## Crystals of three elements: mean nearest-neighbour distance, Poisson's ratio and Debye temperature

For 18 crystals of three elements we calculated the mean nearest-neighbour distance, Poisson's ratio and Debye temperature with r2SCAN, using the unnamed plane-wave code. The results are collected in the table below. It should be borne in mind that the mean atomic mass is determined by the formula and not by the calculations.

| crystal | mean nearest-neighbour distance (Å) | Poisson's ratio | mean atomic mass (u) | elastic Debye temperature (K) |
|---|---|---|---|---|
| FeRuSe4 (P2/m) | 2.3956 | 0.21 | 78.80 | 450.29 |
| ScIn3N4 (Pm-3m) | 2.3112 | 0.25 | 55.68 | 559.73 |
| CeZr3O8 (Pm-3m) | 2.2294 | 0.31 | 45.15 | 585.83 |
| CdPb3Te4 (Pm-3m) | 3.2129 | 0.28 | 155.55 | 174.80 |
| Y3MgN (Pm-3m) | 2.6419 | 0.22 | 61.01 | 395.79 |
| In4As3P (Pm) | 2.6027 | 0.29 | 89.38 | 258.71 |
| Ti2AsC (R-3m) | 2.2905 | 0.29 | 45.67 | 548.60 |
| Ta8Ni3Pt (P422) | 2.5561 | 0.31 | 151.56 | 338.69 |
| Pb4TeSe3 (R3m) | 3.0071 | 0.30 | 149.16 | 150.34 |
| ZrTiAg (P4/nmm) | 2.8572 | 0.33 | 82.32 | 305.03 |
| V6SnSb (Pm-3) | 2.5080 | 0.35 | 68.27 | 389.39 |
| ZrHfBe10 (P6/mmm) | 2.2375 | 0.14 | 29.99 | 762.86 |
| Cu2BrCl (P-4m2) | 2.3524 | 0.41 | 60.61 | 181.60 |
| TaNbN2 (Pc) | 2.2113 | 0.20 | 75.47 | 700.63 |
| LiCo2Si (Heusler) | 2.3420 | 0.21 | 38.22 | 705.41 |
| LiZnP (half-Heusler) | 2.4704 | 0.18 | 34.43 | 518.09 |
| Hg3SeS2 (Imm2) | 2.5828 | 0.38 | 124.14 | 152.19 |
| Al2NiPt5 (I4/mmm) | 2.7042 | 0.30 | 136.01 | 358.93 |

A higher Debye temperature is, on the whole, accompanied by a smaller mean nearest-neighbour distance. This tendency is not without exceptions. Y3MgN has a higher Debye temperature than Cu2BrCl (395.79 K against 181.60 K), yet its mean nearest-neighbour distance is larger (2.6419 Å against 2.3524 Å). At 762.86 K, the Debye temperature of ZrHfBe10 is the highest in the set. The lowest value, 150.34 K, belongs to Pb4TeSe3. Averaged over the 3 crystals that contain selenium, the Debye temperature is 250.94 K. For the other crystals the mean is 452.27 K.